# The formation energy, elastic constant C12, elastic constant C13 and Young's modulus of crystals that contain zirconium

Calculated formation energy, elastic constant C12, elastic constant C13 and Young's modulus are given for 14 crystals that contain zirconium. The calculations were done with LDA in SIESTA.

```
crystal    structure  formation energy (eV/atom)  C12 (GPa)  C13 (GPa)  Young's modulus (GPa)
Ba2ZrSnO6     P4/mmm                       -3.24      85.80       84.0                 261.61
ZrHfN2        P4/mmm                       -2.41     250.98      110.9                 435.57
ZrTiN2        P4/mmm                       -2.33     225.51      113.8                 447.09
BaZrN2          R-3m                       -1.75      82.79       80.7                 249.15
Zr2CN         P4/mmm                       -1.75     174.44      112.0                 465.16
Zr2SeS3         P3m1                       -1.71      30.02       12.3                  75.59
ZrTiS4         P-3m1                       -1.67      30.14       10.3                  84.16
ZrSeS           P3m1                       -1.61      29.01       12.9                  74.32
ZrMoN2         P-6m2                       -1.49     213.68      241.9                 365.60
Zr3CN            R3c                       -1.34     157.57      126.9                 263.72
ZrTiSe4        P-3m1                       -1.28      25.84       17.6                  75.52
ZrPbN2          R-3m                       -1.12      87.74       92.2                 266.22
Zr2PC         P4/mmm                       -0.99     152.94       57.9                 309.68
ZrSiC2         P-6m2                        0.45     262.67       57.9                  95.38
```

When the crystals are compared, a higher Young's modulus is usually matched by a higher elastic constant C13. ZrHfN2 is an exception. Its Young's modulus is higher than that of Zr3CN (435.57 GPa against 263.72 GPa). Yet its elastic constant C13, 110.9 GPa, is lower than that of Zr3CN, 126.9 GPa.